Listed here are 13 crystals of two elements with their band gaps, calculated at the PBE+D3 level using CP2K. The structures used here had previously been relaxed with PBE. The mean atomic mass is fixed by the formula of each crystal and is therefore not a calculated result.

| crystal | structure | band gap (eV) | mean atomic mass (u) |
|---|---|---|---|
| SiO2 | I4/mmm | 5.3 | 20.03 |
| CaSi2 | R-3m | 0.0 | 32.08 |
| SnC | wurtzite | 1.6 | 65.36 |
| Ag2O3 | Fdd2 | 0.3 | 52.75 |
| CaH2 | Pnma | 3.0 | 14.03 |
| K3P | P6_3/mmc | 0.2 | 37.07 |
| Al4Cu | C2/m | 0.0 | 34.29 |
| GeO2 | P4_12_12 | 3.3 | 34.88 |
| LaF3 | Pnma | 7.8 | 48.98 |
| MgTe | zinc blende | 1.9 | 75.95 |
| Sr5Al9 | R-3m | 0.0 | 48.64 |
| Al4C | R-3m | 0.0 | 23.99 |
| Ga4C | R-3m | 0.0 | 58.18 |

In this table, the band gap and the mean atomic mass show no clear relation to each other. The mean band gap is 0.0 eV for the 3 crystals that contain aluminium and 2.3 eV for the others.